**Mean nearest-neighbour distance, formation energy and effective hole mass of crystals of four elements**

For 9 crystals of four elements we have calculated the mean nearest-neighbour distance, formation energy and effective hole mass with SOGGA, using VASP, and the results are collected in the following table. Unlike the other columns, the mean atomic mass is not calculated but follows from the formula alone.

| crystal | structure | mean atomic mass (u) | mean nearest-neighbour distance (Å) | formation energy (eV/atom) | hole mass (mₑ) |
|---|---|---|---|---|---|
| Mg2AlCuSe4 | I-42m | 56.88 | 2.4424 | -0.823 | 0.6 |
| In4SeC2S | I-4 | 74.29 | 2.2855 | 0.214 | 0.1 |
| Mg2GaAgSe4 | I-42m | 67.76 | 2.4711 | -0.752 | 0.4 |
| NaGa2AgTe4 | I-4 | 97.59 | 2.6760 | -0.307 | 0.2 |
| CaCu2GeSe4 | I-42m | 69.46 | 2.4405 | -0.566 | 0.7 |
| Ca3Zr2HfN6 | C2/m | 47.10 | 2.2833 | -1.681 | 0.4 |
| Zr2SiGeO8 | I-4m2 | 34.26 | 1.7618 | -2.909 | 2.7 |
| Al3GaIn2P6 | P3m1 | 47.18 | 2.3858 | -0.324 | 0.3 |
| LaYV2O8 | I-4 | 38.14 | 1.8369 | -3.021 | 2.1 |

As a broad tendency, the crystals with the higher formation energy are those with the smaller effective hole mass, but the tendency admits exceptions. Compare CaCu2GeSe4 with Ca3Zr2HfN6. The formation energy is -0.566 eV/atom for CaCu2GeSe4 and -1.681 eV/atom for Ca3Zr2HfN6, so that of CaCu2GeSe4 is higher. Even so, the effective hole mass of CaCu2GeSe4, 0.7 mₑ, is larger than that of Ca3Zr2HfN6, 0.4 mₑ.